The following table contains 8 point defects in crystals that contain titanium. For each, the maximum shift of a host atom and outward shift of the neighbours were computed with PET-MAD-S 1.6+D3(BJ) in UPET 0.3.1.

```json
[
  {"crystal": "TiSiC2", "crystal structure": "P6_3mc", "defect": "Si-on-C antisite (next to 3 Si and 1 Ti), cell of 32 atoms", "max. shift of a host atom (Å)": 0.769, "mean outward shift of neighbours (Å)": 0.302},
  {"crystal": "Zr2TiSe4S2", "crystal structure": "P3m1", "defect": "Se vacancy (site 2 of 4), cell of 35 atoms", "max. shift of a host atom (Å)": 0.130, "mean outward shift of neighbours (Å)": 0.130},
  {"crystal": "TiSn2Se6", "crystal structure": "P-3m1", "defect": "Sn-on-Ti antisite, cell of 36 atoms", "max. shift of a host atom (Å)": 0.100, "mean outward shift of neighbours (Å)": 0.099},
  {"crystal": "Mg2ZrTiS6", "crystal structure": "R3", "defect": "Mg vacancy (site 2 of 2), cell of 39 atoms", "max. shift of a host atom (Å)": 0.206, "mean outward shift of neighbours (Å)": 0.015},
  {"crystal": "Ti2Pt2SiGe", "crystal structure": "R3m", "defect": "Ge-on-Ti antisite (site 1 of 2), cell of 24 atoms", "max. shift of a host atom (Å)": 0.043, "mean outward shift of neighbours (Å)": -0.010},
  {"crystal": "TiS3", "crystal structure": "P2_1/m", "defect": "Ti vacancy, −1% biaxial strain in the (001) plane, cell of 31 atoms", "max. shift of a host atom (Å)": 0.232, "mean outward shift of neighbours (Å)": -0.021},
  {"crystal": "TiZn", "crystal structure": "CsCl type", "defect": "Zn-on-Ti antisite, cell of 32 atoms", "max. shift of a host atom (Å)": 0.050, "mean outward shift of neighbours (Å)": -0.029},
  {"crystal": "ZrTiPb2O6", "crystal structure": "P4mm", "defect": "Ti-on-Pb antisite, cell of 30 atoms", "max. shift of a host atom (Å)": 0.252, "mean outward shift of neighbours (Å)": -0.145}
]
```

No clear relation between the outward shift of the neighbours and the maximum shift of a host atom can be seen in this table.